### Point defects in crystals that contain lithium: defect formation energy and density of states near the Fermi level

15 point defects in crystals that contain lithium, defect formation energy and density of states near the Fermi level. All values calculated with PBEsol in GPAW.

```
crystal     crystal structure                                                        defect  defect formation energy (eV)  DOS within 0.4 eV of the Fermi level (states/eV per atom)
Li7Sn2                   Cmmm  Li-on-Sn antisite (next to 13 Li and 1 Sn), cell of 36 atoms                          2.07                                                       0.22
LiMnAs                 P4/nmm                           Mn-on-Li antisite, cell of 24 atoms                          1.86                                                       0.41
LiAlNi4Se8              F-43m          Se vacancy (next to 1 Al and 3 Ni), cell of 27 atoms                          1.46                                                       0.62
Li2Ga2SiGe              P-4m2                                  Si vacancy, cell of 23 atoms                          1.40                                                       0.15
Li3Ga2                   R-3m                           Li-on-Ga antisite, cell of 35 atoms                          1.28                                                       0.21
LiPd                  WC type                                  Pd vacancy, cell of 35 atoms                          1.11                                                       0.33
Li2ScAg2                 C2/m                           Li-on-Ag antisite, cell of 30 atoms                          0.73                                                       0.47
Li                       R-3m                    Li vacancy (site 2 of 2), cell of 47 atoms                          0.66                                                       0.47
Li2InAg                 F-43m   Ag-on-Li antisite (next to 4 Ag and 4 Li), cell of 32 atoms                          0.40                                                       0.32
Li2InNi                 F-43m   Ni-on-Li antisite (next to 4 In and 4 Li), cell of 32 atoms                          0.27                                                       0.44
Li3Cd                   Fm-3m                           Li-on-Cd antisite, cell of 32 atoms                          0.03                                                       0.44
Li11Mg                  P-6m2             Mg-on-Li antisite (site 1 of 6), cell of 48 atoms                         -0.08                                                       0.45
LiGa2Pd               Heusler                           Pd-on-Ga antisite, cell of 32 atoms                         -0.13                                                       0.28
Li6ZnAg                  R-3m                           Ag-on-Zn antisite, cell of 32 atoms                         -0.23                                                       0.41
Li3Ag                   Fm-3m                              H interstitial, cell of 33 atoms                         -0.29                                                       0.35
```

The highest defect formation energy belongs to the Li-on-Sn antisite in Li7Sn2, at 2.07 eV. The lowest belongs to the H interstitial in Li3Ag, at -0.29 eV. Sorting by defect formation energy gives no clear pattern in density of states near the Fermi level. Crystals that contain silver (4 of them) average 0.15 eV in defect formation energy. The remaining crystals average 0.90 eV.

Charge state: neutral. Reference for atoms added or removed: the pure elements.